## Table of surface energy and mean nearest-neighbour distance for films with (100) faces

Listed below are the surface energy and mean nearest-neighbour distance of 9 films with (100) faces. The numbers come from calculations with SevenNet-0 as the method and SevenNet as the code.

| crystal | crystal structure | film | surface energy (J/m²) | mean nearest-neighbour distance (Å) |
|---|---|---|---|---|
| Hf3Si2(100) | P4/mbm | 7.0 Å | 2.34 | 2.61 |
| W2MoSi6(100) | Fmmm | 4.6 Å | 1.37 | 2.53 |
| ZrNiSi2(100) | Pmn2_1 | 3.8 Å | 1.24 | 2.46 |
| ZrO2(100) | P4_2/nmc | 7.2 Å | 0.91 | 2.05 |
| VWN2(100) | Imm2 | 4.2 Å | 2.04 | 1.99 |
| Si3GeC2(100) | C2 | 14.9 Å | 1.01 | 1.95 |
| TiNbO4(100) | I-4m2 | 3.9 Å | 0.58 | 1.91 |
| TiO2(100) | P4_2/mnm | 11.5 Å | 0.59 | 1.88 |
| TiGeO4(100) | Cmmm | 6.5 Å | 0.32 | 1.84 |

In the mean nearest-neighbour distance column, the top value is found for Hf3Si2(100) and the bottom value for TiGeO4(100), 2.61 Å and 1.84 Å respectively. As a rule, where the mean nearest-neighbour distance is larger, the surface energy is higher too. The mean nearest-neighbour distance of ZrNiSi2(100) is larger than that of VWN2(100), 2.46 Å compared with 1.99 Å, and still its surface energy is lower: 1.24 J/m² for ZrNiSi2(100), 2.04 J/m² for VWN2(100).